## Films that contain tellurium and their calculated electron affinity, minimum direct gap and ionisation energy

The table lists the electron affinity, minimum direct gap and ionisation energy of 14 films that contain tellurium, as calculated with PBE in SIESTA 5.4.2.

\begin{tabular}{lrrrrr}
\hline
crystal & crystal structure & film & electron affinity (eV) & minimum direct gap (eV) & ionisation energy (eV) \\
\hline
Cd7Te2S5(110) & – & 15 Å, Te at the surface & 4.1 & 0.87 & 4.99 \\
Zn4CdTe5(100) & I-4m2 & 4.4 Å & 2.9 & 2.39 & 5.32 \\
MgZn3Te2S2(11-20) & P3m1 & 6.3 Å & 3.1 & 2.35 & 5.47 \\
Pd2TeSe3(100) & P2\_1 & 18.2 Å & 4.3 & 0.50 & 4.71 \\
ZnTe(10-10) & wurtzite & 15.1 Å & 3.7 & 1.54 & 5.29 \\
Pb4TeS3(100) & C2/m & 21.3 Å & 4.2 & 0.85 & 4.98 \\
Mg2Cd3Te4Se(010) & Cm & 9.2 Å & 3.6 & 1.96 & 5.59 \\
Ge2TeS(010) & Cm & 6.0 Å & 4.1 & 1.07 & 4.98 \\
In2TeC(11-20) & R3m & 4.0 Å & 3.8 & 1.28 & 4.91 \\
BaTe(110) & rock salt & 14.7 Å & 1.7 & 2.00 & 3.70 \\
Ga2SiTe(11-20) & P3m1 & 8.3 Å & 3.8 & 1.02 & 4.77 \\
Ge2BiSbTe5(010) & Cm & 6.2 Å & 3.7 & 0.85 & 4.53 \\
BiSb3Te4Se2(010) & Cm & 4.2 Å & 3.5 & 1.50 & 4.96 \\
HgTe(10-10) & P3\_121 & 6.8 Å & 3.8 & 0.94 & 4.71 \\
\hline
\end{tabular}

Crystals with a larger electron affinity tend to have a smaller minimum direct gap. Against this trend, the minimum direct gap of Ge2TeS(010) (1.07 eV) is larger than that of Ge2BiSbTe5(010) (0.85 eV), even though the electron affinity of Ge2TeS(010) (4.1 eV) is larger than that of Ge2BiSbTe5(010) (3.7 eV).